# Crystals of space group P6_322 and their maximum atomic spin moments

The table below covers 7 crystals of space group P6_322. The maximum atomic spin moments in it were calculated with PBEsol, using GPAW. Unlike the other values, the mean atomic mass doesn't come from a calculation. The formula fixes it.

| crystal | mean atomic mass (u) | max. spin moment of an atom (μB) |
|---|---|---|
| Nb3VSe6 | 80.3 | 1.7 |
| Nb3NiSe6 | 81.1 | 0.5 |
| Nb3MnSe6 | 80.7 | 3.6 |
| BaFe2O4 | 44.7 | 3.3 |
| Nb3CrSe6 | 80.5 | 2.6 |
| BaFe2Se4 | 80.7 | 2.8 |
| Fe3N | 45.4 | 2.0 |

If you try to match maximum atomic spin moment against mean atomic mass, nothing systematic comes out here. For maximum atomic spin moment, the two ends are Nb3MnSe6 at 3.6 μB and Nb3NiSe6 at 0.5 μB.